In the following table you will find 17 crystals that contain selenium together with their band gap and formation energy. All of these numbers were calculated with r2SCAN in VASP.

```
crystal,band gap (eV),formation energy (eV/atom)
CdPb3Se4 (Pm-3m),0.00,-0.63
La2HfSe2N2 (P-6m2),0.27,-1.53
Cd4As2Se (P-6m2),0.00,-0.25
CuSe (P6_3/mmc),0.00,-0.19
Mg2ZnTeSe2 (P-3m1),0.00,-0.94
Cd5Te2Se3 (R-3m),0.00,-0.52
RbCd2AsSe (I-4m2),0.00,-0.57
Zn3PbTe2Se2 (Pm),0.86,-0.56
Ba2ZrTiSe6 (Fm-3m),0.00,-1.77
Au3Se2 (P-42_1m),0.00,0.15
Ge3Se2S (C2/m),0.00,-0.13
GaCuSiSe4 (Aem2),0.68,-0.50
InCuSeS (P1),0.00,-0.57
SrSe2C2N2 (C2/c),3.73,-0.47
In3BiTe4Se2 (Imm2),0.00,-0.21
Pd2Sb2TeSe (P2_1),0.00,-0.40
ZrSe2 (P2_1/c),0.65,-1.47
```

The highest formation energy in the table belongs to Au3Se2, at 0.15 eV/atom, and the lowest to Ba2ZrTiSe6, at -1.77 eV/atom. The band gap and the formation energy do not appear to be related in any clear way here.